Calculations with PBEsol in VASP 6.6.1 provide the Grüneisen parameter, minimum optical phonon frequency and lattice parameter a of the 11 crystals of space group I4/mmm that contain germanium shown in the table below.

| crystal | Grüneisen parameter at 300 K | min. optical phonon at Γ (cm⁻¹) | a (Å) |
|---|---|---|---|
| SrCd2Ge2 | 1.694 | 39.5 | 4.469 |
| SrAg2Ge2 | 1.956 | 60.2 | 4.419 |
| CaPd2Ge2 | 2.081 | 78.0 | 4.254 |
| CaRu2Ge2 | 1.372 | 115.8 | 4.225 |
| SrCu2Ge2 | 1.769 | 49.6 | 4.210 |
| YRu2Ge2 | 1.543 | 113.1 | 4.206 |
| SrRh2Ge2 | 1.469 | 125.2 | 4.167 |
| SrNi2Ge2 | 1.908 | 71.5 | 4.132 |
| CaRh2Ge2 | 1.557 | 146.0 | 4.119 |
| CaCo2Ge2 | 1.463 | 146.1 | 3.915 |
| MoGe2 | 1.865 | 192.5 | 3.299 |

MoGe2 stands at the upper end of the range, with a minimum optical phonon frequency of 192.5 cm⁻¹, and SrCd2Ge2 at the lower end, with 39.5 cm⁻¹. The table shows a broad inverse tendency: where the lattice parameter a is larger, the minimum optical phonon frequency is usually lower. CaRu2Ge2 departs from this trend. Its lattice parameter a is larger than that of SrNi2Ge2 (4.225 Å against 4.132 Å), yet its minimum optical phonon frequency is higher (115.8 cm⁻¹ against 71.5 cm⁻¹).